This table collects calculated band gap, density and volume per atom for 10 crystals that contain scandium, obtained with PBEsol in Quantum ESPRESSO. The mean atomic mass follows from the chemical formula alone.

```
crystal        structure  band gap (eV)  density (g/cm³)  volume per atom (Å³)  mean atomic mass (u)
Sc2TaNbFe2Ru2       Pma2            0.0             9.44                  14.9                  84.7
ScRh6C2S2             Pm            0.0             8.68                  13.1                  68.2
ScBiO3          P6_3/mmc            1.8             6.67                  15.0                  60.4
Y6ScGaN8            C2/m            0.3             5.91                  13.3                  47.5
LaScO3               R3c            4.2             5.86                  13.1                  46.4
Sc2AlGa2N5          R-3m            1.1             5.48                   9.9                  32.6
Sc4AlGaN6         P4/mmm            0.2             4.75                  10.5                  30.0
Sc3InN4            P-6m2            1.3             4.71                  13.5                  38.2
Sc2AlBN4             R3m            0.0             4.24                   9.0                  23.0
ScAlN2          I4_1/amd            0.9             4.20                   9.9                  25.0
```

Most crystals with a higher mean atomic mass also show a larger volume per atom. The tendency does not hold for ScRh6C2S2 and Sc3InN4. Although ScRh6C2S2 has a higher mean atomic mass, 68.2 u against 38.2 u, its volume per atom of 13.1 Å³ is smaller than the 13.5 Å³ of Sc3InN4.